Computed interlayer binding energy and band gap for a set of sheets that contain bismuth

What follows is a table of interlayer binding energy and band gap for 11 sheets that contain bismuth, computed with VASP at the PBE+D3(BJ) level.

```json
[
  {"crystal": "Bi2S3", "form": "turned 180°, S over S", "binding energy of the two layers (J/m²)": 0.1952, "band gap (eV)": 1.00},
  {"crystal": "Bi2Se3", "form": "turned 180°, Se over Se", "binding energy of the two layers (J/m²)": 0.2158, "band gap (eV)": 0.70},
  {"crystal": "Bi2TeSe2", "form": "parallel, Se over Bi", "binding energy of the two layers (J/m²)": 0.3386, "band gap (eV)": 0.84},
  {"crystal": "BiSbTeSe2", "form": "parallel, Se over Sb", "binding energy of the two layers (J/m²)": 0.3444, "band gap (eV)": 0.69},
  {"crystal": "BiSbTe2Se", "form": "parallel, Te over Bi", "binding energy of the two layers (J/m²)": 0.3656, "band gap (eV)": 0.44},
  {"crystal": "InBiTe2Se", "form": "parallel, Te over In", "binding energy of the two layers (J/m²)": 0.3966, "band gap (eV)": 0.23},
  {"crystal": "BiSbTe2S", "form": "turned 180°, Te over Sb", "binding energy of the two layers (J/m²)": 0.4069, "band gap (eV)": 0.56},
  {"crystal": "Bi2Te3", "form": "turned 180°, Te over Bi", "binding energy of the two layers (J/m²)": 0.4154, "band gap (eV)": 0.64},
  {"crystal": "BiSbTe3", "form": "turned 180°, Te over Sb", "binding energy of the two layers (J/m²)": 0.4253, "band gap (eV)": 0.51},
  {"crystal": "MnBi2Te4", "form": "turned 180°, Te over Bi", "binding energy of the two layers (J/m²)": 0.4290, "band gap (eV)": 0.43},
  {"crystal": "Bi3N4", "form": "parallel, N over a deeper N", "binding energy of the two layers (J/m²)": 0.7177, "band gap (eV)": 0.00}
]
```

Of all entries, Bi2S3 has the largest band gap, at 1.00 eV, while Bi3N4 has the smallest band gap, at 0.00 eV. In general, the interlayer binding energy runs against the band gap: where the band gap is larger, the interlayer binding energy is usually lower. An example that runs the other way is Bi2Te3, whose band gap of 0.64 eV is larger than the 0.44 eV of BiSbTe2Se, while its interlayer binding energy, 0.4154 J/m², is higher than the 0.3656 J/m² found for BiSbTe2Se.